Below are calculated shear modulus and volume per atom for 12 crystals of space group Cm. Method: PET-OMAD-S, program: UPET 0.3.1.

| crystal | shear modulus (GPa) | volume per atom (Å³) |
|---|---|---|
| AlB3N4 | 213 | 7.01 |
| MgZn3Hg2S6 | 22 | 21.62 |
| TaNbAs2 | 59 | 17.46 |
| AlGa2Sb2As | 30 | 26.60 |
| Ti3TaAl8 | 74 | 15.59 |
| NaSiGeN3 | 94 | 11.41 |
| TiWN | 122 | 11.86 |
| Zn2CdHgP2BrCl | 14 | 25.14 |
| Al2GaInS6 | 33 | 19.85 |
| VW3CN3 | 117 | 10.92 |
| Nb2MoSi4Ge2 | 115 | 14.55 |
| Ti3Mo3C5 | 132 | 10.82 |

As a rule, though with exceptions, the volume per atom is smaller where the shear modulus is higher. Compare AlGa2Sb2As and MgZn3Hg2S6: AlGa2Sb2As has a shear modulus of 30 GPa and MgZn3Hg2S6 one of 22 GPa, so AlGa2Sb2As has the higher shear modulus. Its volume per atom is larger, though: 26.60 Å³ for AlGa2Sb2As, 21.62 Å³ for MgZn3Hg2S6. Mean shear modulus: 136 GPa for the 4 crystals that contain nitrogen, 60 GPa for all others. The shear modulus runs from 14 GPa for Zn2CdHgP2BrCl up to 213 GPa for AlB3N4.